## Results for point defects in crystals that contain silicon: gap between filled and empty levels and maximum shift of a host atom

Calculated values of gap between filled and empty levels and maximum shift of a host atom for 9 point defects in crystals that contain silicon are given below. All runs used r2SCAN in VASP.

| crystal | crystal structure | defect | gap between filled and empty levels (eV) | max. shift of a host atom (Å) |
|---|---|---|---|---|
| Si3Ge3Sn2 | Pm | Ge vacancy (next to 2 Ge and 2 Si), cell of 31 atoms | 0.00 | 2.2 |
| HfSi4C5 | I-4 | C interstitial, cell of 41 atoms | 0.79 | 0.8 |
| Si5Ge | Cm | Si vacancy (site 4 of 10), cell of 35 atoms | 0.00 | 0.4 |
| Mg2Si | antifluorite | O interstitial, cell of 25 atoms | 0.20 | 0.3 |
| Si4Ge3 | Cm | Si vacancy (site 2 of 8), cell of 27 atoms | 0.00 | 0.2 |
| Si5GeN8 | Cc | N vacancy (site 4 of 8), cell of 27 atoms | 1.11 | 0.2 |
| MgSiO3 | R3c | Mg vacancy, cell of 39 atoms | 0.04 | 0.2 |
| Si5GeSn2 | Cmm2 | Sn-on-Ge antisite, cell of 32 atoms | 0.31 | 0.1 |
| Mg4SiGeO8 | P3m1 | Mg vacancy (site 2 of 2), cell of 27 atoms | 0.00 | 0.1 |

No clear tendency linked the gap between filled and empty levels to the maximum shift of a host atom among these crystals.